# Calculated band gaps for crystals that contain hafnium

Calculations with r2SCAN in VASP give the band gaps shown here. The set holds 7 crystals that contain hafnium. The structures were relaxed beforehand with PBE, a different method. Unlike the other values, the mean atomic mass is not computed. It is read off the formula.

```
crystal,band gap (eV),mean atomic mass (u)
HfTiSn2O8 (P3m1),4.3,49.31
ZrHfGeO6 (P3m1),2.4,48.70
Hf3Ge3N8 (Pm),1.6,61.82
HfAg4SnPb2Se8 (C2),0.9,110.93
Hf3Pt2Si3 (Cmcm),0.0,126.24
Zr2Hf2Ni7Ge6 (Fmmm),0.0,81.53
HfCo2RhIr3As4 (Amm2),0.0,115.96
```

Band gap and mean atomic mass tend to move in opposite directions. Where the band gap is larger, the mean atomic mass is mostly lower. HfTiSn2O8 goes against this. Its band gap is larger than that of ZrHfGeO6, 4.3 eV against 2.4 eV. Yet its mean atomic mass is higher: 49.31 u against 48.70 u.